# Volume per atom, band gap and density of crystals of space group P3m1 that contain sulfur

This table holds 7 crystals of space group P3m1 that contain sulfur. Each row gives the volume per atom, band gap and density, calculated with PBE in the unnamed plane-wave code.

\begin{tabular}{lrrr}
\hline
crystal & volume per atom (Å³) & band gap (eV) & density (g/cm³) \\
\hline
Bi3Te2S & 41.2 & 0.0 & 6.1 \\
Hf3SnS8 & 26.9 & 1.2 & 4.7 \\
Zn9BeCd2S12 & 20.5 & 1.9 & 4.1 \\
GaInSeS4 & 28.6 & 0.0 & 3.3 \\
MgBeS3 & 18.1 & 1.4 & 2.4 \\
MgS & 23.1 & 3.4 & 2.0 \\
Be2S5 & 28.8 & 2.2 & 1.5 \\
\hline
\end{tabular}

The density and the band gap tend to move in opposite directions. A higher density usually goes with a smaller band gap. An exception is Hf3SnS8 against GaInSeS4: Hf3SnS8 has the higher density of the two (4.7 g/cm³ against 3.3 g/cm³), yet its band gap of 1.2 eV is larger than that of GaInSeS4 (0.0 eV). Measured band gaps are usually larger than those calculated with PBE.